UPET 0.3.1 was used with PET-OMat-S to calculate density and mean nearest-neighbour distance. The calculations cover 11 crystals that contain antimony. The table below gives the results. The chemical formula alone gives the mean atomic mass. It is listed for reference, not as a calculated result.

\begin{tabular}{lrrr}
\hline
crystal & density (g/cm³) & mean nearest-neighbour distance (Å) & mean atomic mass (u) \\
\hline
GeSb2Te4 (I-4m2) & 6.043 & 3.02 & 118 \\
GdNiSb (half-Heusler) & 8.536 & 2.77 & 113 \\
SbAs3 (R-3m) & 5.763 & 2.61 & 87 \\
AlIn4Sb2P3 (Cm) & 4.761 & 2.57 & 82 \\
Li2BiSbS6 (R-3) & 3.940 & 2.52 & 54 \\
IrSbS (Pmn2\_1) & 9.725 & 2.49 & 115 \\
Ga3SbP2 (P3m1) & 4.579 & 2.43 & 65 \\
B5Sb3As2 (Imm2) & 5.708 & 2.15 & 57 \\
AlSbPN (P3m1) & 4.115 & 2.14 & 48 \\
BiSbO4 (C2/c) & 7.911 & 2.04 & 66 \\
SbO2 (C2/c) & 6.328 & 2.02 & 51 \\
\hline
\end{tabular}

The mean atomic mass and the mean nearest-neighbour distance mostly rise together. Where the mean atomic mass is higher, the mean nearest-neighbour distance is usually larger too. Compare BiSbO4 with Li2BiSbS6. The mean atomic mass is 66 u for BiSbO4 and 54 u for Li2BiSbS6, so it is higher for BiSbO4. The mean nearest-neighbour distance is 2.04 Å for BiSbO4 and 2.52 Å for Li2BiSbS6, which is smaller for BiSbO4. The largest mean nearest-neighbour distance in the table is that of GeSb2Te4, 3.02 Å. The smallest is that of SbO2, 2.02 Å.